### Minimum direct gaps of crystals of three elements

The following 14 crystals of three elements are listed with their minimum direct gaps, as calculated with r2SCAN+rVV10 in the program VASP. The geometries come from an earlier relaxation with r2SCAN. The mean atomic mass requires no calculation beyond the formula, so it is not a computed result.

```
crystal   structure  minimum direct gap (eV)  mean atomic mass (u)
Pb3Te2S      I4/mmm                      0.5                   151
Cs2PbCl6      Fm-3m                      1.6                    76
BeSnAs2       I-42d                      1.2                    69
Ga4As3P       P-43m                      1.2                    67
Ge4TeS3        R-3m                      0.1                    64
AlBiO3     P6_3/mmc                      2.0                    57
Zr3Ge3N8        P-6                      1.9                    43
Sr2TiO4      I4/mmm                      2.6                    41
Al3InP4       P-4m2                      1.9                    40
TiGe3O8        C2/m                      2.4                    33
Mg2Zn3O5       Imm2                      1.9                    32
GaAl3N4        P3m1                      3.9                    26
Li3SbO4       P-43n                      3.0                    26
K2CO3          C2/c                      4.5                    23
```

There is a tendency for the minimum direct gap to be smaller where the mean atomic mass is higher. One counterexample is Cs2PbCl6, whose mean atomic mass of 76 u is higher than that of Ge4TeS3 (64 u), although its minimum direct gap, 1.6 eV, is larger than the 0.1 eV of Ge4TeS3. The largest minimum direct gap in the table belongs to K2CO3 (4.5 eV), the smallest to Ge4TeS3 (0.1 eV).